**Computed electron affinity, band gap and ionisation energy of selected films with (110) faces**

For 8 films with (110) faces, the electron affinity, band gap and ionisation energy were calculated with VASP at the r2SCAN+D3(BJ) level and are given in the table. All structures used here had previously been relaxed with r2SCAN.

| crystal | crystal structure | film | electron affinity (eV) | band gap (eV) | ionisation energy (eV) |
|---|---|---|---|---|---|
| Na3BrCl2(110) | I4/mmm | 11.4 Å | 1.285 | 5.555 | 6.8 |
| Li2SiO3(110) | Cmc2_1 | 14.0 Å | 1.035 | 4.998 | 6.0 |
| AlN(110) | zinc blende | 6.2 Å | 2.902 | 3.011 | 5.9 |
| AlAs(110) | zinc blende | 6.0 Å | 4.968 | 0.634 | 5.6 |
| CuCl(110) | zinc blende | 7.5 Å | 3.428 | 1.982 | 5.4 |
| InAs(110) | zinc blende | 8.6 Å | 3.992 | 1.154 | 5.1 |
| NaH(110) | rock salt | 6.8 Å | 0.959 | 3.455 | 4.4 |
| Mg2Si(110) | antifluorite | 11.2 Å | 3.477 | 0.605 | 4.1 |

A larger electron affinity usually goes together with a smaller band gap in this table. Na3BrCl2(110) has a larger electron affinity than NaH(110) (1.285 eV against 0.959 eV), but its band gap is larger (5.555 eV against 3.455 eV). The band gap ranges from 0.605 eV for Mg2Si(110) to 5.555 eV for Na3BrCl2(110).